### Table of Poisson's ratios for crystals of space group Cmmm

For 10 crystals of space group Cmmm I ran MACE-MPA-0 calculations in MACE. The table shows the resulting Poisson's ratios. The mean atomic mass column comes straight from the chemical formula, not from the calculations.

| crystal | Poisson's ratio | mean atomic mass (u) |
|---|---|---|
| Hf3TiGe4 | 0.2954 | 109 |
| TaAlCu | 0.3299 | 90 |
| Hf3TiSi4 | 0.3080 | 87 |
| Fe3Ni2Pt | 0.3163 | 80 |
| Hf3TiC4 | 0.2038 | 79 |
| Bi2O5 | 0.3782 | 71 |
| TiTaAl2 | 0.3139 | 71 |
| NaLaHf2O6 | 0.2643 | 61 |
| WMo2O9 | 0.2532 | 43 |
| YNbO4 | 0.3134 | 41 |

The mean atomic mass tells you little about the Poisson's ratio in this table. I don't see a consistent pattern. With a mean atomic mass of 80 u for Fe3Ni2Pt and 79 u for Hf3TiC4, the two are close, yet the Poisson's ratio comes out at 0.3163 and 0.2038.